Crystals of space group P4/mmm: maximum zone-centre phonon frequency without LO shift and mean nearest-neighbour distance

For 13 crystals of space group P4/mmm, maximum zone-centre phonon frequency without LO shift and mean nearest-neighbour distance were calculated with vdW-DF-cx using SIESTA 5.4.2. The results are listed below.

| crystal | max. phonon at Γ, no LO shift (cm⁻¹) | mean nearest-neighbour distance (Å) |
|---|---|---|
| Cu4BN2Cl | 1340.9 | 1.88 |
| MgCuO2 | 706.4 | 2.01 |
| Sc5InN6 | 642.6 | 2.23 |
| CaCdO2 | 602.2 | 2.26 |
| CaCuO2 | 587.9 | 2.07 |
| MgZnO2 | 488.8 | 2.13 |
| TiPbSeO2 | 357.2 | 2.28 |
| CoNi | 317.1 | 2.43 |
| Li2SnPb | 304.7 | 3.03 |
| VGa | 283.7 | 2.64 |
| CuIr | 250.8 | 2.64 |
| RbSr3AsSe2 | 189.6 | 3.08 |
| YPbPTe | 177.2 | 3.04 |

Maximum zone-centre phonon frequency without LO shift is highest for Cu4BN2Cl (1340.9 cm⁻¹) and lowest for YPbPTe (177.2 cm⁻¹). Mean nearest-neighbour distance and maximum zone-centre phonon frequency without LO shift tend to move in opposite directions: where mean nearest-neighbour distance is larger, maximum zone-centre phonon frequency without LO shift is usually lower. An exception: Sc5InN6 has a mean nearest-neighbour distance of 2.23 Å against 2.07 Å for CaCuO2, so the larger value, but a maximum zone-centre phonon frequency without LO shift of 642.6 cm⁻¹ against 587.9 cm⁻¹, which is higher.